Crystals that contain bismuth: calculated effective hole mass and band gap

In the table, calculated values of the effective hole mass and band gap are given for 9 crystals that contain bismuth. The calculations were performed with GPAW at the LDA level. Prior to these calculations, the structures were relaxed with rev-vdW-DF2. The mean atomic mass is not a result of the calculations but follows directly from the chemical formula.

```
crystal	structure	mean atomic mass (u)	hole mass (mₑ)	band gap (eV)
AgBiTeCl2	Cmcm	103.1	1.017	1.498
WSiBi2O8	Pm	63.2	1.207	1.484
ScGe2BiS5	P3m1	62.2	1.477	0.807
InGe2BiS5	P3m1	69.9	1.287	0.674
AlGe2BiS5	P3m1	60.2	0.811	0.416
GeSnBi4Te8	C2/m	146.3	0.080	0.402
Ge2Bi3SbTe8	Pm	136.8	0.082	0.395
GeBiSbTe4	P2_1/m	130.5	0.062	0.373
In2GeBi2S7	P-3m1	78.7	0.860	0.372
```

A larger effective hole mass is, in most cases, accompanied by a larger band gap. A departure from this tendency is seen for In2GeBi2S7 and GeSnBi4Te8. Although the effective hole mass of In2GeBi2S7 (0.860 mₑ) is larger than that of GeSnBi4Te8 (0.080 mₑ), its band gap is smaller, at 0.372 eV against 0.402 eV. The extremes of the band gap are given by AgBiTeCl2 with 1.498 eV at the upper end and by In2GeBi2S7 with 0.372 eV at the lower end.